Calculations with r2SCAN in VASP gave band gap on the k-point mesh and maximum atomic spin moment for 10 crystals of space group Cm, as tabulated below. Geometries come from an earlier relaxation with PBE+U. Zero stands for any gap under 0.1 eV.

| crystal | gap on the k-point mesh (eV) | max. spin moment of an atom (μB) |
|---|---|---|
| RbV4O8 | 0.14 | 1.7 |
| MgZn8NiO10 | 0.00 | 1.7 |
| Ba3SrNi4F16 | 2.61 | 1.8 |
| Sr5CoSn3O12 | 1.31 | 2.5 |
| ZnCo7O8 | 0.36 | 2.6 |
| VCo2AsO7 | 1.23 | 2.7 |
| CsCoB3F12 | 2.05 | 2.8 |
| Li4Mn5Ni3O16 | 0.00 | 3.1 |
| Sr5MnCo2O10 | 0.00 | 3.2 |
| Fe7BiO12 | 0.67 | 4.1 |

No clear link between maximum atomic spin moment and band gap on the k-point mesh appears in these data.